### The distance to the site's neighbours and change in volume per atom of point defects in crystals that contain sulfur

This table collects the distance to the site's neighbours and change in volume per atom of 18 point defects in crystals that contain sulfur. Each value was calculated in LAMMPS 22 Jul 2025 with Stillinger-Weber.

| crystal | crystal structure | defect | mean distance to neighbours (Å) | change in volume (%) |
|---|---|---|---|---|
| Cd4Se3S | Cm | Te-doped, cell of 32 atoms | 2.7258 | 1.35 |
| HgS | zinc blende | Se-doped, cell of 32 atoms | 2.6125 | 0.64 |
| Zn2HgSeS2 | P3m1 | Te-doped, cell of 36 atoms | 2.7066 | 1.23 |
| CdHgSeS | P3m1 | Te-doped, cell of 36 atoms | 2.7303 | 1.08 |
| Zn5SeS4 | I-4 | Hg-doped, cell of 30 atoms | 2.5089 | 1.63 |
| Zn2Hg2SeS3 | P3m1 | Cd-doped, cell of 48 atoms | 2.5595 | 0.90 |
| ZnS | P6_3mc | 4.17% Hg | 2.4881 | 1.37 |
| Zn4SeS3 | R3m | Hg-doped, cell of 32 atoms | 2.5014 | 1.72 |
| Zn3HgSe2S2 | Pmm2 | Te-doped, cell of 32 atoms | 2.6017 | 2.25 |
| Zn2HgS3 | P3m1 | Se-doped, cell of 36 atoms | 2.5186 | 0.74 |
| ZnHgS2 | P3m1 | Se-doped, cell of 36 atoms | 2.5278 | 0.69 |
| Zn3SeS2 | P3m1 | Cd-doped, cell of 36 atoms | 2.5212 | 1.25 |
| ZnCdHgS3 | Cm | Se-doped, cell of 36 atoms | 2.5705 | 0.61 |
| CdS | wurtzite | Hg-doped, cell of 36 atoms | 2.5333 | 0.07 |
| Cd3Hg2SeS4 | I-4m2 | Zn-doped, cell of 30 atoms | 2.3992 | -1.39 |
| Cd2SeS | P3m1 | Hg-doped, −2.4% biaxial strain in the (0001) plane, cell of 36 atoms | 2.5805 | 0.07 |
| ZnCdSeS | P3m1 | Te-doped, cell of 36 atoms | 2.6669 | 2.05 |
| Cd4Hg2Se5S | P3m1 | Te-doped, cell of 36 atoms | 2.7478 | 1.13 |

The distance to the site's neighbours ranges from 2.3992 Å for Zn-doped Cd3Hg2SeS4 to 2.7478 Å for Te-doped Cd4Hg2Se5S. Within this set, the change in volume per atom does not follow the distance to the site's neighbours in any clear way. With a distance to the site's neighbours of 2.6125 Å for Se-doped HgS and 2.6017 Å for Te-doped Zn3HgSe2S2, the two crystals are almost equal in this respect. Their change in volume per atom, however, is 0.64 % and 2.25 %.